Below are 16 crystals with the wurtzite structure with their estimated Vickers hardness, maximum zone-centre phonon frequency without LO shift and lattice parameter a. All values are calculated, with PBEsol in VASP.

```
crystal  estimated Vickers hardness (GPa)  max. phonon at Γ, no LO shift (cm⁻¹)  a (Å)
BN                                   58.8                                1116.5   2.54
SiC                                  27.9                                 825.8   3.08
BP                                   24.8                                 806.8   3.18
AlN                                  18.1                                 715.3   3.11
BAs                                  19.6                                 701.4   3.36
GaN                                  16.3                                 677.1   3.18
SnC                                  13.6                                 636.0   3.55
InN                                   8.1                                 560.4   3.54
AlP                                   6.7                                 432.8   3.86
GaP                                   7.9                                 366.4   3.83
AlAs                                  5.7                                 357.0   4.01
InP                                   4.8                                 326.4   4.15
AlSb                                  4.2                                 319.0   4.35
GaAs                                  6.5                                 264.4   3.99
InAs                                  3.9                                 210.1   4.30
InSb                                  3.1                                 175.4   4.60
```

In most pairs of crystals, the one with the higher estimated Vickers hardness also has the higher maximum zone-centre phonon frequency without LO shift. I note GaAs and InP as one departure from the rule. The estimated Vickers hardness of GaAs (6.5 GPa) is higher than that of InP (4.8 GPa), and still its maximum zone-centre phonon frequency without LO shift, 264.4 cm⁻¹, is lower than 326.4 cm⁻¹. In this table the highest estimated Vickers hardness belongs to BN, with 58.8 GPa, and the lowest estimated Vickers hardness to InSb, with 3.1 GPa.